Tabulated maximum atomic spin moment and maximum gap near the Fermi level for point defects in crystals that contain oxygen

In the table that follows, 8 point defects in crystals that contain oxygen are listed together with their maximum atomic spin moment and maximum gap near the Fermi level, as calculated with r2SCAN in VASP 6.6.1. Prior to these calculations, the structures had been relaxed with PBE.

```
crystal,crystal structure,defect,max. spin moment of an atom (μB),max. gap near the Fermi level (eV)
W3MoO12,P4,"W vacancy (site 2 of 3), cell of 31 atoms",1.37,0.4
BaSrTi2O6,R3m,"Ti vacancy (site 2 of 2), cell of 29 atoms",0.86,0.9
PbTiO3,I4/m,25% V,0.98,1.4
Si3GeO8,Cmmm,6.25% N,0.61,1.9
Hf2SiGeO8,I-4,12.5% N,0.58,2.5
BaTiO3,R3m,"Ti vacancy, +1.2% biaxial strain in the (0001) plane, cell of 34 atoms",0.31,2.8
Ba2TiSnO6,Fm-3m,"Ba vacancy, cell of 29 atoms",0.14,2.9
Ca2WMoO8,I-4,"Y-doped, cell of 24 atoms",0.37,3.6
```

A tendency is seen for the maximum atomic spin moment to decrease as the maximum gap near the Fermi level increases: crystals with a larger maximum gap near the Fermi level mostly show a smaller maximum atomic spin moment. An exception is provided by PbTiO3 with 25% V and the Ti vacancy in BaSrTi2O6. The maximum gap near the Fermi level is larger for PbTiO3 with 25% V, at 1.4 eV compared with 0.9 eV, yet the maximum atomic spin moment of PbTiO3 with 25% V is larger, at 0.98 μB compared with 0.86 μB.